**Band gaps of crystals that contain scandium**

We ran rSCAN calculations in GPAW 26.7.0 for 14 crystals that contain scandium. The table shows the resulting band gaps. Structure relaxation was a separate step. It used another method, PBE. The column with mean atomic mass is not a result of the calculations. It follows directly from the formula.

| crystal | structure | band gap (eV) | mean atomic mass (u) |
|---|---|---|---|
| ScBi | rock salt | 0.000 | 127.0 |
| ScSb | rock salt | 0.000 | 83.4 |
| ScAs | rock salt | 0.000 | 59.9 |
| ScAuF4 | R-3m | 0.946 | 53.0 |
| LaScO3 | P3m1 | 3.870 | 46.4 |
| ScInCu2O4 | P-3m1 | 0.881 | 43.9 |
| Sc2InN3 | P-3m1 | 1.430 | 41.1 |
| Sc2GaN3 | P-3m1 | 1.198 | 33.6 |
| ScCuF4 | R-3m | 0.966 | 30.7 |
| ScN | P6_3/mmc | 0.824 | 29.5 |
| Sc2AlN3 | P-3m1 | 0.801 | 26.5 |
| Sc3AlO6 | R3 | 4.839 | 25.8 |
| ScAlN2 | P3m1 | 3.561 | 25.0 |
| LiScF4 | R-3m | 6.472 | 21.3 |

Compare the mean atomic mass and band gap columns. Mostly, where the mean atomic mass is higher, the band gap is smaller. The trend is not strict. For LaScO3 the mean atomic mass is 46.4 u, for Sc2AlN3 it is 26.5 u. So LaScO3 has the higher mean atomic mass. But the band gap of LaScO3 (3.870 eV) is larger than that of Sc2AlN3 (0.801 eV).